Using CP2K with PBEsol, we computed the Fermi velocity and density of states near the Fermi level of 11 crystals that contain copper, and the table reports the results. Only the mean atomic mass is not a computed quantity here, as it is determined by the formula.

| crystal | mean Fermi velocity (×10⁵ m/s) | DOS within 0.2 eV of the Fermi level (states/eV per atom) | mean atomic mass (u) |
|---|---|---|---|
| Al2CoCu (Heusler) | 5.305 | 0.5 | 44 |
| CoCu (Cmmm) | 3.403 | 1.0 | 61 |
| LiCuSn2 (P-3m1) | 9.728 | 0.3 | 77 |
| CuPt (I4_1/amd) | 2.805 | 0.8 | 129 |
| GaCuSn (I4mm) | 11.501 | 0.4 | 84 |
| NiCuRu (Imm2) | 2.098 | 1.5 | 74 |
| Cu2AgPt (Pmm2) | 6.367 | 0.4 | 108 |
| AlCu (R-3m) | 9.081 | 0.3 | 45 |
| CoCu (WC type) | 3.347 | 1.0 | 61 |
| CuIr (Cmmm) | 4.222 | 1.0 | 128 |
| CuMo (R-3m) | 5.861 | 0.7 | 80 |

In general, the Fermi velocity is lower where the density of states near the Fermi level is higher, with some exceptions. Compared with CuPt, CoCu (Cmmm) has a higher density of states near the Fermi level (1.0 states/eV per atom versus 0.8 states/eV per atom) but a Fermi velocity that is higher (3.403 ×10⁵ m/s versus 2.805 ×10⁵ m/s), contrary to the general tendency. The same kind of deviation appears for GaCuSn relative to AlCu, since GaCuSn combines a higher density of states near the Fermi level (0.4 states/eV per atom, compared with 0.3 states/eV per atom) with a higher Fermi velocity (11.501 ×10⁵ m/s, compared with 9.081 ×10⁵ m/s).